We report the surface energy, electron affinity and band gap of 11 films that contain selenium, calculated at the LDA level with Quantum ESPRESSO 7.5.

| crystal | crystal structure | film | surface energy (J/m²) | electron affinity (eV) | band gap (eV) |
|---|---|---|---|---|---|
| K2Se(111) | antifluorite | 8.6 Å | 0.216 | 1.579 | 2.0 |
| NaAlSeS(11-20) | R3m | 16.2 Å | 0.594 | 3.317 | 1.8 |
| Bi2SeO2(101) | I4/mmm | 3.7 Å | 0.547 | 3.656 | 1.7 |
| Pb5SeS4(100) | I4/mmm | 8.3 Å | 0.438 | 3.728 | 1.0 |
| YAgSe2(11-20) | P3m1 | 8.3 Å | 0.627 | 3.729 | 1.6 |
| Zn2CdSe3(11-20) | P3m1 | 8.1 Å | 0.439 | 4.235 | 1.6 |
| MgHgSe2(11-20) | P3m1 | 6.4 Å | 0.411 | 4.321 | 1.6 |
| BiSeI(010) | Pnma | 4.2 Å | 0.335 | 4.480 | 1.7 |
| CdHgSeS(11-20) | P3m1 | 6.3 Å | 0.371 | 4.517 | 1.4 |
| CdSe(10-10) | wurtzite | 7.4 Å | 0.377 | 4.581 | 1.2 |
| Ag2Se(100) | Cmcm | 9.0 Å | 0.323 | 4.919 | 0.7 |

The electron affinity is largest for Ag2Se(100), at 4.919 eV, and smallest for K2Se(111), at 1.579 eV. In broad terms, the band gap tends to be smaller where the electron affinity is larger.

BiSeI(010) and Pb5SeS4(100) run counter to this tendency. The electron affinity of BiSeI(010) (4.480 eV) exceeds that of Pb5SeS4(100) (3.728 eV), whereas the band gap of BiSeI(010) (1.7 eV) is larger than that of Pb5SeS4(100) (1.0 eV). The electron affinity of Pb5SeS4(100) (3.728 eV) is very close to that of YAgSe2(11-20) (3.729 eV), whereas their band gaps are distinctly different, at 1.0 eV and 1.6 eV respectively.